This table gives calculated volume per atom and band gap on the k-point mesh for 9 crystals that contain cobalt. The method is PBE+U, and the calculations were done in VASP 6.6.1. Zero stands for any gap under 0.1 eV.

```
crystal,structure,volume per atom (Å³),gap on the k-point mesh (eV)
LiCoPO4,Pnma,10.2,3.0
ScCoAgF6,P321,14.1,2.8
NdCoSeO6,P-31c,12.0,2.4
Mn2Co2O7,Fdd2,12.7,0.8
Cs3K3CoO4,P6_3mc,23.5,0.7
VCoPb2O6,C2/m,12.2,0.6
Ba5Co2BiO10,Cm,16.9,0.1
ZnTlCoF6,P-31c,13.7,0.0
GdTm3Co14B6,P6/mmm,11.5,0.0
```

The band gap on the k-point mesh and the volume per atom show no clear relation in this table. Cs3K3CoO4 has the largest volume per atom in the table, 23.5 Å³. The smallest volume per atom belongs to LiCoPO4, at 10.2 Å³.